Calculations with spline MEAM in LAMMPS give the density and mean nearest-neighbour distance for each of the 13 elemental crystals in the table.

```json
[
  {"crystal": "Si", "structure": "I-43m", "density (g/cm³)": 2.120, "mean nearest-neighbour distance (Å)": 2.32},
  {"crystal": "Ti", "structure": "fcc", "density (g/cm³)": 4.459, "mean nearest-neighbour distance (Å)": 2.93},
  {"crystal": "Ti", "structure": "bcc", "density (g/cm³)": 4.540, "mean nearest-neighbour distance (Å)": 2.83},
  {"crystal": "Mo", "structure": "P6/mmm", "density (g/cm³)": 9.983, "mean nearest-neighbour distance (Å)": 2.60},
  {"crystal": "Mo", "structure": "bcc", "density (g/cm³)": 10.028, "mean nearest-neighbour distance (Å)": 2.74},
  {"crystal": "Mo", "structure": "hcp", "density (g/cm³)": 10.419, "mean nearest-neighbour distance (Å)": 2.74},
  {"crystal": "Mo", "structure": "fcc", "density (g/cm³)": 10.489, "mean nearest-neighbour distance (Å)": 2.78},
  {"crystal": "Ta", "structure": "P4_2/mnm", "density (g/cm³)": 16.231, "mean nearest-neighbour distance (Å)": 2.74},
  {"crystal": "Ta", "structure": "bcc", "density (g/cm³)": 16.371, "mean nearest-neighbour distance (Å)": 2.88},
  {"crystal": "W", "structure": "hcp", "density (g/cm³)": 18.810, "mean nearest-neighbour distance (Å)": 2.81},
  {"crystal": "W", "structure": "bcc", "density (g/cm³)": 18.840, "mean nearest-neighbour distance (Å)": 2.76},
  {"crystal": "W", "structure": "fcc", "density (g/cm³)": 18.913, "mean nearest-neighbour distance (Å)": 2.84},
  {"crystal": "W", "structure": "Pm-3n", "density (g/cm³)": 19.229, "mean nearest-neighbour distance (Å)": 2.59}
]
```

Comparing the mean nearest-neighbour distance with the density, no clear pattern appears in these data. No crystal in the table has a mean nearest-neighbour distance above that of Ti (fcc), which is 2.93 Å, and none has one below that of Si, which is 2.32 Å. Although Mo (hcp) and W (bcc) are nearly equal in mean nearest-neighbour distance, 2.74 Å against 2.76 Å, they differ clearly in density, 10.419 g/cm³ against 18.840 g/cm³.